### Computed Fermi velocities for a set of crystals of space group P4/mmm

Here we compare 9 crystals of space group P4/mmm in terms of their Fermi velocities. The values were computed with revPBE, using FLEUR MaX-R8.1. The geometries used here come from an earlier relaxation with PBEsol. The mean atomic mass column needs no calculation, since it is fixed by the formula of each crystal.

| crystal | mean atomic mass (u) | mean Fermi velocity (×10⁵ m/s) |
|---|---|---|
| AgHg2N | 130.76 | 6.7 |
| FePt | 125.46 | 5.4 |
| FePd | 81.13 | 4.8 |
| FeNi | 57.27 | 4.8 |
| NbRu | 96.99 | 4.7 |
| AlFe2Rh | 60.40 | 3.0 |
| Co2NiRu | 69.41 | 2.8 |
| NiCu2Ru | 71.71 | 2.1 |
| NaLiO2 | 15.48 | 1.2 |

As a rule, crystals with a higher Fermi velocity also tend to have a higher mean atomic mass, though the tendency is not strict. A counterexample is provided by FeNi and NiCu2Ru. With a Fermi velocity of 4.8 ×10⁵ m/s, FeNi lies above NiCu2Ru at 2.1 ×10⁵ m/s, but its mean atomic mass, at 57.27 u, is lower than the 71.71 u found for NiCu2Ru. The Fermi velocity spans a range from 1.2 ×10⁵ m/s for NaLiO2 to 6.7 ×10⁵ m/s for AgHg2N.